A survey of minimum direct gap, mean nearest-neighbour distance and density in crystals that contain aluminium

For 12 crystals that contain aluminium we collect here the minimum direct gap, mean nearest-neighbour distance and density, obtained from calculations with RPBE in VASP.

| crystal | structure | minimum direct gap (eV) | mean nearest-neighbour distance (Å) | density (g/cm³) |
|---|---|---|---|---|
| CaTiAl2O6 | I-42m | 1.555 | 1.961 | 3.9 |
| Sc5AlN6 | P2/m | 0.255 | 2.221 | 4.1 |
| Al2O3 | R3m | 3.960 | 1.894 | 3.6 |
| LaLuAl2O6 | R32 | 4.956 | 2.007 | 7.1 |
| YScAl2O6 | I-42m | 3.051 | 1.967 | 4.6 |
| AlInAsP | Pmm2 | 0.850 | 2.496 | 4.0 |
| AlBO3 | R-3c | 5.910 | 1.507 | 3.4 |
| ScAl2InO6 | I-42m | 1.645 | 1.957 | 5.0 |
| ScAlN2 | P4/mmm | 0.812 | 2.179 | 4.0 |
| AlSb | zinc blende | 1.182 | 2.720 | 4.0 |
| AlInO3 | P6_3/mmc | 2.375 | 1.973 | 5.5 |
| ScAlN2 | Pmmn | 0.972 | 2.100 | 4.0 |

Of the crystals in the table, AlBO3 has the largest minimum direct gap, at 5.910 eV, and Sc5AlN6 the smallest, at 0.255 eV. As a rule, crystals with a larger minimum direct gap tend to have a smaller mean nearest-neighbour distance, though the tendency is not strict. One exception is LaLuAl2O6: its minimum direct gap of 4.956 eV is larger than that of ScAl2InO6 (1.645 eV), but its mean nearest-neighbour distance, 2.007 Å, is larger than the 1.957 Å of ScAl2InO6. A useful split is between the 7 crystals that contain oxygen and the others. The mean minimum direct gap is 3.350 eV for the former and 0.814 eV for the latter.